Listed are 8 crystals of space group P4/mmm that contain tungsten with their c-axis Drude plasma energy and formation energy, as calculated with r2SCAN in the unnamed plane-wave code. The mean atomic mass is not a calculated result but follows from the formula.

```
crystal,mean atomic mass (u),c-axis Drude plasma energy (eV),formation energy (eV/atom)
Ti3Zn2W,76.37,2.04,-0.1764
WMoSi2Ge2,80.20,2.71,-0.1711
NbWGe4,94.54,2.62,-0.0684
WMoGe4,95.05,2.82,0.0125
AlRh2W,104.16,5.28,-0.6445
CoW,121.39,5.55,0.1872
RhW,143.38,6.80,-0.1539
IrW,188.03,6.79,-0.2882
```

A higher c-axis Drude plasma energy generally goes with a higher mean atomic mass in this set. Against this tendency, WMoSi2Ge2 has a higher c-axis Drude plasma energy than NbWGe4 (2.71 eV against 2.62 eV) and still a lower mean atomic mass (80.20 u against 94.54 u). RhW has the highest c-axis Drude plasma energy in the table, 6.80 eV. The lowest c-axis Drude plasma energy, 2.04 eV, belongs to Ti3Zn2W.